### Maximum shift of a host atom and outward shift of the neighbours across lead vacancies

We calculated the maximum shift of a host atom and outward shift of the neighbours of 10 lead vacancies with r2SCAN, using the unnamed code, and collected the results in the table below.

| crystal | crystal structure | defect | max. shift of a host atom (Å) | mean outward shift of neighbours (Å) |
|---|---|---|---|---|
| BaNb2PbO6 | P4/mmm | Pb vacancy, cell of 39 atoms | 0.068 | 0.053 |
| GePb4C3 | P-4m2 | Pb vacancy (next to 4 C), cell of 31 atoms | 0.110 | 0.078 |
| SnPb3Se4 | Pm-3m | Pb vacancy, cell of 31 atoms | 0.120 | 0.011 |
| Pb7TeSe5S | R3m | Pb vacancy (site 5 of 7), cell of 41 atoms | 0.134 | 0.087 |
| Mg3Pb4Se4S3 | R3m | Pb vacancy (site 1 of 4), cell of 41 atoms | 0.156 | 0.075 |
| Pb4TeS3 | Amm2 | Pb vacancy (site 1 of 3), cell of 31 atoms | 0.159 | 0.032 |
| Pb7Se2S5 | C2/m | Pb vacancy (site 2 of 4), cell of 27 atoms | 0.161 | 0.131 |
| Pb7TeSeS5 | R3m | Pb vacancy (site 4 of 7), cell of 41 atoms | 0.175 | 0.109 |
| Ba3HfPb2O9 | P4/mmm | Pb vacancy, cell of 29 atoms | 0.183 | 0.083 |
| SiGe2Pb | P3m1 | Pb vacancy (next to 4 Ge), cell of 31 atoms | 0.783 | -0.613 |

Sorting by maximum shift of a host atom leaves the outward shift of the neighbours scattered without a visible pattern. The Pb vacancy in SiGe2Pb has the largest maximum shift of a host atom in the table, at 0.783 Å. The Pb vacancy in BaNb2PbO6 has the smallest maximum shift of a host atom, at 0.068 Å.